For 6 crystals of space group Pmmn that contain nitrogen we calculated the lattice parameter a and lattice parameter b with MACE-MPA-0+D3(BJ), using MACE. The results are collected in the table below. The mean atomic mass follows from the formula, so it does not depend on the method used.

| crystal | mean atomic mass (u) | a (Å) | b (Å) |
|---|---|---|---|
| ZrIN | 77.38 | 3.72 | 4.08 |
| ZrBrN | 61.71 | 3.59 | 4.14 |
| TiBrN | 47.26 | 3.34 | 3.92 |
| ScInN2 | 46.95 | 3.24 | 4.59 |
| ZrNCl | 46.89 | 3.52 | 4.13 |
| ScAlN2 | 24.99 | 3.01 | 4.36 |

Sorting by mean atomic mass and by lattice parameter a gives broadly similar orders, since crystals with a higher mean atomic mass tend to have a larger lattice parameter a. TiBrN and ZrNCl go against this tendency. The mean atomic mass of TiBrN (47.26 u) is higher than that of ZrNCl (46.89 u), yet its lattice parameter a (3.34 Å) is smaller than the lattice parameter a of ZrNCl (3.52 Å). The 3 crystals that contain zirconium have a mean lattice parameter a of 3.61 Å. The others average 3.20 Å. The lattice parameter a spans a range from 3.01 Å for ScAlN2 up to 3.72 Å for ZrIN.